# Defect formation energy and outward shift of the neighbours across a set of silicon vacancies in crystals that contain carbon

The table below lists the calculated defect formation energy and outward shift of the neighbours of 10 silicon vacancies in crystals that contain carbon, obtained with SevenNet-l3i5 in SevenNet.

| crystal | crystal structure | defect | defect formation energy (eV) | mean outward shift of neighbours (Å) |
|---|---|---|---|---|
| Si4Ge2SnC3 | Cm | Si vacancy (site 2 of 4), cell of 29 atoms | -0.249 | 0.0 |
| SnGeSiC | Pm | Si vacancy (next to 4 Ge), cell of 23 atoms | 0.379 | -0.5 |
| Si9C | R3m | Si vacancy (site 6 of 9), cell of 39 atoms | 2.310 | -0.3 |
| ThFe2SiC | Cmcm | Si vacancy, cell of 29 atoms | 3.064 | 0.1 |
| NbSiC2 | R3m | Si vacancy, cell of 27 atoms | 4.161 | 0.4 |
| WSiC2 | P3m1 | Si vacancy (site 1 of 2), cell of 31 atoms | 5.598 | 0.3 |
| SiPbC2 | P3m1 | Si vacancy (site 2 of 3), cell of 35 atoms | 6.281 | 0.4 |
| SiC | R3m | Si vacancy (site 2 of 5), cell of 69 atoms | 6.315 | 0.2 |
| TiSi5C6 | P3m1 | Si vacancy (site 1 of 5), cell of 47 atoms | 6.383 | 0.3 |
| Si4SnC5 | R3m | Si vacancy (site 2 of 4), cell of 29 atoms | 6.481 | 0.4 |

There is a general trend for the outward shift of the neighbours to be larger where the defect formation energy is higher. The Si vacancy in SiC does not fit this tendency: its defect formation energy is higher than that of the Si vacancy in NbSiC2 (6.315 eV against 4.161 eV), yet its outward shift of the neighbours is smaller (0.2 Å against 0.4 Å). Likewise, the defect formation energy of the Si vacancy in TiSi5C6 (6.383 eV) is higher than that of the Si vacancy in SiPbC2 (6.281 eV), even though the outward shift of the neighbours of the Si vacancy in TiSi5C6 is smaller: 0.3 Å against 0.4 Å. Of the crystals in the table, 3 contain tin. Their mean defect formation energy is 2.204 eV, against 4.873 eV for the others. At one end of the range sits the Si vacancy in Si4SnC5, with a defect formation energy of 6.481 eV. At the other end is the Si vacancy in Si4Ge2SnC3, with -0.249 eV. Here the defects carry no charge, and their energies assume that atoms are exchanged with the pure elements.